# Properties of crystals that contain copper: degree of spin polarisation near the Fermi level, density of states near the Fermi level and maximum atomic spin moment

In the following table, 8 crystals that contain copper are compared by their degree of spin polarisation near the Fermi level, density of states near the Fermi level and maximum atomic spin moment, as calculated with r2SCAN in VASP. The crystal structures were relaxed beforehand with PBEsol. The mean atomic mass is not a calculated result but follows directly from the chemical formula.

| crystal | structure | mean atomic mass (u) | degree of spin polarisation (%) | DOS within 0.2 eV of the Fermi level (states/eV per atom) | max. spin moment of an atom (μB) |
|---|---|---|---|---|---|
| CoCuAu2 | C2/m | 129 | 48.13 | 0.48 | 2.061 |
| AlCu2Mo | F-43m | 63 | 9.91 | 0.49 | 1.736 |
| Ni3Cu | P-6m2 | 60 | 71.31 | 1.08 | 0.744 |
| MnCu3N | P4/mmm | 52 | 53.54 | 0.28 | 3.431 |
| InCuSn2O6 | Pmm2 | 51 | 81.19 | 0.19 | 0.179 |
| GaCuSn2O6 | Pmm2 | 47 | 72.88 | 0.14 | 0.168 |
| Mg3CuS4 | P-6m2 | 33 | 93.76 | 0.14 | 0.426 |
| MgCuO2 | R-3m | 30 | 100.00 | 0.82 | 0.633 |

- Values of the maximum atomic spin moment extend from 3.431 μB in the case of MnCu3N to 0.168 μB in the case of GaCuSn2O6.
- A larger maximum atomic spin moment tends to go with a lower degree of spin polarisation near the Fermi level, although the relation is not strict.
- The tendency does not hold for MgCuO2 and GaCuSn2O6: MgCuO2 has the larger maximum atomic spin moment of the two, 0.633 μB against 0.168 μB, but its degree of spin polarisation near the Fermi level, 100.00 %, is higher than that of GaCuSn2O6, 72.88 %.
- Averaged over the 3 crystals that contain oxygen, the maximum atomic spin moment is 0.327 μB. The remaining crystals give a mean of 1.680 μB.